Crystals that contain germanium: calculated formation energy, minimum direct gap and effective electron mass

Here we compare 7 crystals that contain germanium in terms of their formation energy, minimum direct gap and effective electron mass. The values were computed with PBE, using VASP.

```
crystal,formation energy (eV/atom),minimum direct gap (eV),electron mass (mₑ)
HfSi2GeO8 (P3),-2.614,4.4,0.674
SiGeO4 (P6_3),-2.182,4.3,0.552
GeCO4 (Cc),-1.210,3.8,0.838
SiGe2SnO8 (P3),-1.806,3.0,0.549
Si2GeSnO8 (P3m1),-2.048,2.9,0.561
SiGe5N8 (I-4),-0.145,2.0,0.240
Hf5GeN8 (R-3m),-1.273,0.8,0.257
```

Crystals with a higher formation energy mostly show a smaller minimum direct gap, even if a few do not follow this pattern. Compare GeCO4 with Si2GeSnO8. Although GeCO4 has the higher formation energy (−1.210 eV/atom versus −2.048 eV/atom), its minimum direct gap of 3.8 eV is larger than that of Si2GeSnO8, which is 2.9 eV. The formation energy spans a range from −2.614 eV/atom for HfSi2GeO8 to −0.145 eV/atom for SiGe5N8.